Crystals that contain potassium: density, effective electron mass and volume per atom

The 9 crystals that contain potassium in the table below are compared by their density, effective electron mass and volume per atom, which were computed with SIESTA at the PBEsol+D3(BJ) level.

| crystal | density (g/cm³) | electron mass (mₑ) | volume per atom (Å³) |
|---|---|---|---|
| KLiBi2O6 (R3) | 6.788 | 0.7 | 13.7 |
| KLaS2 (R-3m) | 3.702 | 0.6 | 27.2 |
| KCdF3 (cubic perovskite) | 4.171 | 0.4 | 16.6 |
| KLaTe2 (R-3m) | 5.055 | 0.4 | 35.6 |
| KMgP (P4/nmm) | 2.245 | 0.3 | 23.3 |
| K5AuAsP (P6_3mc) | 3.407 | 0.3 | 30.4 |
| KMgSb (P4/nmm) | 3.482 | 0.3 | 29.4 |
| K2LiBiCl6 (P4/mmm) | 2.920 | 0.2 | 28.8 |
| KMgAs (P4/nmm) | 3.069 | 0.2 | 24.9 |

There is a tendency in the table for a larger effective electron mass to go together with a higher density, even if not every crystal fits it. Not all crystals fit this pattern, as the case of KMgP and KMgAs shows: the effective electron mass of KMgP is larger (0.3 mₑ against 0.2 mₑ), while its density is lower (2.245 g/cm³ against 3.069 g/cm³). Moving down the group in KMgP 2.245 g/cm³, KMgAs 3.069 g/cm³, KMgSb 3.482 g/cm³, where only one element is varied, the density becomes larger with each step.